Listed below are the calculated elastic constant C12, minimum direct gap and elastic constant C11 of 7 crystals of three elements. All values come from PBE calculations carried out in the unnamed code.

<table>
<tr><th>crystal</th><th>structure</th><th>C12 (GPa)</th><th>minimum direct gap (eV)</th><th>C11 (GPa)</th></tr>
<tr><td>MgTiO3</td><td>R-3</td><td>131.2</td><td>3.60</td><td>312</td></tr>
<tr><td>ZrSO</td><td>P2_13</td><td>97.1</td><td>3.09</td><td>199</td></tr>
<tr><td>SrCeO3</td><td>P3m1</td><td>121.8</td><td>1.94</td><td>168</td></tr>
<tr><td>Ga3As2P</td><td>I-4m2</td><td>20.6</td><td>0.59</td><td>132</td></tr>
<tr><td>ZnBe3Se4</td><td>P-43m</td><td>49.2</td><td>2.75</td><td>112</td></tr>
<tr><td>Ag3IBr2</td><td>P-3m1</td><td>31.6</td><td>0.79</td><td>50</td></tr>
<tr><td>Ga2CdSe4</td><td>I-4</td><td>20.2</td><td>1.34</td><td>47</td></tr>
</table>

Crystals with a higher elastic constant C12 tend to have a larger minimum direct gap as well. One exception concerns SrCeO3 and ZrSO. The elastic constant C12 is higher for SrCeO3 (121.8 GPa) than for ZrSO (97.1 GPa), while the minimum direct gap of SrCeO3, at 1.94 eV, is smaller than that of ZrSO, at 3.09 eV.

The largest minimum direct gap in the table belongs to MgTiO3, at 3.60 eV, and the smallest to Ga3As2P, at 0.59 eV. Among the crystals listed, 3 contain oxygen. Their mean minimum direct gap is 2.88 eV, compared with 1.37 eV for the rest.